Calculated shear modulus, elastic constant C33 and lattice parameter a of crystals of space group I-42m

Each row of the table corresponds to one of 14 crystals of space group I-42m and gives its shear modulus, elastic constant C33 and lattice parameter a. The values were calculated with r2SCAN using VASP 6.6.1.

| crystal | shear modulus (GPa) | C33 (GPa) | a (Å) |
|---|---|---|---|
| BeAg2GeS4 | 26 | 120 | 5.066 |
| Cu2HgCl4 | 3 | 24 | 5.279 |
| NbCu3S4 | 21 | 106 | 5.319 |
| Si7Ge | 68 | 164 | 5.467 |
| Cu2HgSiS4 | 31 | 102 | 5.470 |
| Mg2ScCuS4 | 19 | 84 | 5.549 |
| Si7Sn | 61 | 149 | 5.580 |
| NbCu3Se4 | 16 | 89 | 5.604 |
| Mg2InCuS4 | 23 | 84 | 5.605 |
| ScGaAg2S4 | 13 | 74 | 5.612 |
| Cu2HgSiSe4 | 25 | 82 | 5.758 |
| Ga2CdSiAs4 | 41 | 104 | 5.784 |
| In2CdSnAs4 | 27 | 79 | 6.129 |
| In4GeBi2Te | 18 | 57 | 6.571 |

The shear modulus is highest for Si7Ge, with 68 GPa, and lowest for Cu2HgCl4, with 3 GPa. A higher elastic constant C33 mostly goes together with a higher shear modulus in this set, with some exceptions.

One departure from this trend is NbCu3S4: its elastic constant C33 of 106 GPa is higher than that of In2CdSnAs4 (79 GPa), yet its shear modulus, 21 GPa, is lower than the 27 GPa of In2CdSnAs4. Taken together, the 5 crystals in the table that contain silicon reach a mean shear modulus of 45 GPa, while the others average 18 GPa.